Below are 7 crystals of space group P-42_1m with their formation energy, minimum optical phonon frequency and elastic constant C11, as calculated in the unnamed plane-wave code with PBE.

```
crystal     formation energy (eV/atom)  min. optical phonon at Γ (cm⁻¹)  C11 (GPa)
AlGaSeO6                         −1.50                            127.1        252
AlGaTeO6                         −1.76                            126.3        255
TiNbO4                           −2.77                            105.8        267
La2Si3N4O3                       −2.06                             69.7        274
AlGaWO6                          −2.24                             63.0        281
Lu2Si3N4O3                       −2.00                             52.2        294
TiRuO4                           −1.97                             96.9        301
```

There is a rough trend that the minimum optical phonon frequency is lower where the elastic constant C11 is higher. TiRuO4 and AlGaWO6 do not follow this. The elastic constant C11 of TiRuO4 is higher (301 GPa versus 281 GPa), but its minimum optical phonon frequency of 96.9 cm⁻¹ is higher than the 63.0 cm⁻¹ of AlGaWO6. In terms of elastic constant C11, AlGaSeO6 sits at the low end with 252 GPa and TiRuO4 at the high end with 301 GPa. Crystals that contain gallium (3 of them) have a mean elastic constant C11 of 263 GPa, compared with 284 GPa for the others.